The mean nearest-neighbour distance and surface energy given here for 10 films that contain aluminium were obtained by calculation, with PBE as the method and VASP 6.6.1 as the code.

```
crystal          crystal structure    film  mean nearest-neighbour distance (Å)  surface energy (J/m²)
AlB2N3(100)                   Imm2   5.5 Å                               1.5568                  1.694
MgAl2N2(11-20)                R-3m   9.1 Å                               1.9390                  1.779
ScAlGaN3(010)                 Imm2   4.4 Å                               2.0821                  0.869
Al2AsP(11-20)                 P3m1   4.0 Å                               2.3402                  0.601
VAlCoCu(110)                  P4mm   3.9 Å                               2.3554                  1.802
Al5Ni2(11-20)                 R-3m   5.7 Å                               2.4383                  1.302
Al3SbAsP(11-20)               P3m1   6.2 Å                               2.4508                  0.646
AlAs(110)              zinc blende  10.0 Å                               2.4629                  0.715
Al2CoCuRu2(100)               Cmmm   6.2 Å                               2.5078                  2.153
Al2Au(110)            antifluorite   8.6 Å                               2.6260                  1.160
```

Of the crystals in the table, Al2Au(110) has the largest mean nearest-neighbour distance, at 2.6260 Å, and AlB2N3(100) the smallest mean nearest-neighbour distance, at 1.5568 Å. The values for surface energy and mean nearest-neighbour distance appear unrelated in this table.